Below are the formation energy, volume per atom and density of 8 crystals that contain molybdenum. The values are results of MACE-MPA-0+D3(BJ) calculations carried out with MACE. The mean atomic mass is not a result of the calculations. It follows directly from the chemical formula.

```
crystal	formation energy (eV/atom)	mean atomic mass (u)	volume per atom (Å³)	density (g/cm³)
W3MoSe4S4 (Pm)	-0.78	91	19.1	7.89
MoSe2 (R3m)	-0.70	85	20.2	6.96
MoSe2 (P6_3/mmc)	-0.70	85	20.4	6.90
WMoS4 (Cm)	-0.98	68	17.6	6.41
Mo2TeS3 (P-3m1)	-0.76	69	19.0	6.05
Mo2SeS3 (P-3m1)	-0.91	61	18.3	5.54
Mo2SeS3 (P2_1/m)	-0.91	61	18.3	5.54
Mo4SeS7 (Cm)	-0.95	57	18.0	5.27
```

For most crystals in the table, a higher formation energy corresponds to a larger volume per atom. This does not hold for Mo2TeS3 and W3MoSe4S4: Mo2TeS3 has the higher formation energy of the two, -0.76 eV/atom compared with -0.78 eV/atom, while its volume per atom of 19.0 Å³ is smaller than the 19.1 Å³ of W3MoSe4S4.